Degree of spin polarisation near the Fermi level, maximum atomic spin moment, Fermi velocity and density of states near the Fermi level for a set of crystals that contain cobalt

The table below lists the degree of spin polarisation near the Fermi level, maximum atomic spin moment, Fermi velocity and density of states near the Fermi level of 6 crystals that contain cobalt, calculated with MVS in VASP. Structural relaxation had been carried out beforehand with PBEsol, and the resulting structures were used without further change.

```
crystal            degree of spin polarisation (%)  max. spin moment of an atom (μB)  mean Fermi velocity (×10⁵ m/s)  DOS within 0.2 eV of the Fermi level (states/eV per atom)
AlCoCuRu (P4mm)                                 70                              1.47                            3.17                                                        0.8
MnCo (CsCl type)                                24                              3.31                            2.88                                                        1.1
MgMn2Co (F-43m)                                 67                              3.58                            2.54                                                        1.0
Co2AuSn (P4/mmm)                                66                              1.39                            2.54                                                        1.2
CrCo2Ge (Heusler)                               68                              2.37                            1.81                                                        0.7
Mn2CdCo (F-43m)                                 66                              3.62                            3.00                                                        1.0
```

The Fermi velocity ranges from 1.81 ×10⁵ m/s for CrCo2Ge to 3.17 ×10⁵ m/s for AlCoCuRu. For the crystals considered here, the maximum atomic spin moment and the Fermi velocity vary largely independently of each other.